Computed formation energy and band gap, crystals of space group R-3m that contain iodine

Calculated values of formation energy and band gap follow for 13 crystals of space group R-3m that contain iodine. Method: PBE. Program: GPAW 26.7.0. The mean atomic mass comes from the formula, not from the calculations.

```
crystal   formation energy (eV/atom)  band gap (eV)  mean atomic mass (u)
CaMnI2F2                       -1.61          1.764                 64.47
CaZnI2F2                       -1.73          2.964                 66.21
Mn2PI                          -0.20          0.412                 66.94
Ni2PI                          -0.09          0.000                 68.81
Cu2ICl                         -0.10          0.000                 72.36
CaHgI2F2                       -1.68          2.325                 88.74
Ag2IF                          -0.59          0.000                 90.41
Cs2IF                          -2.08          3.580                102.93
SrMgI4                         -1.30          1.810                103.25
LaTaP2I2                       -0.29          0.000                105.93
Cd2AsI                         -0.23          0.000                106.66
CsRbI2                         -1.66          3.818                118.04
Pb2IN                           0.16          0.000                138.83
```

- On the whole, the band gap is smaller where the formation energy is higher.
- One exception: Mn2PI has a higher formation energy than Ag2IF, -0.20 eV/atom against -0.59 eV/atom, but a larger band gap, 0.412 eV against 0.000 eV.
- Among the crystals, the 3 that contain phosphorus average 0.137 eV in band gap. The others average 1.626 eV.